Table of gap between filled and empty levels and maximum atomic spin moment for point defects in crystals that contain aluminium

Listed here are the gap between filled and empty levels and maximum atomic spin moment of 6 point defects in crystals that contain aluminium. All values were obtained from r2SCANh calculations run in the unnamed plane-wave code. All structures were relaxed with r2SCAN before these calculations were carried out.

```
crystal	crystal structure	defect	gap between filled and empty levels (eV)	max. spin moment of an atom (μB)
Sc2AlGaO6	Cm	Sc vacancy (6-fold site), cell of 29 atoms	1.505	0.783
AlBO3	R-3c	Si-doped, cell of 40 atoms	1.613	0.302
Al3GaIn2N6	P3m1	Si-doped, cell of 36 atoms	0.000	0.233
AlGa3O6	R3	16.7% Ge	0.370	0.212
Al8SbAs7	C2	Pb-doped, cell of 32 atoms	0.360	0.106
AlIn3N4	P3m1	N vacancy (site 3 of 4), cell of 31 atoms	0.000	0.030
```

Maximum atomic spin moment and gap between filled and empty levels follow each other loosely: the crystals with a larger maximum atomic spin moment are mostly those with a larger gap between filled and empty levels. Exceptions exist, such as Si-doped Al3GaIn2N6 compared with Pb-doped Al8SbAs7. The maximum atomic spin moment of Si-doped Al3GaIn2N6 (0.233 μB) is larger than that of Pb-doped Al8SbAs7 (0.106 μB), but its gap between filled and empty levels (0.000 eV) is smaller than 0.360 eV. When only the 3 crystals that contain oxygen are considered, the mean gap between filled and empty levels is 1.163 eV. The rest average 0.120 eV.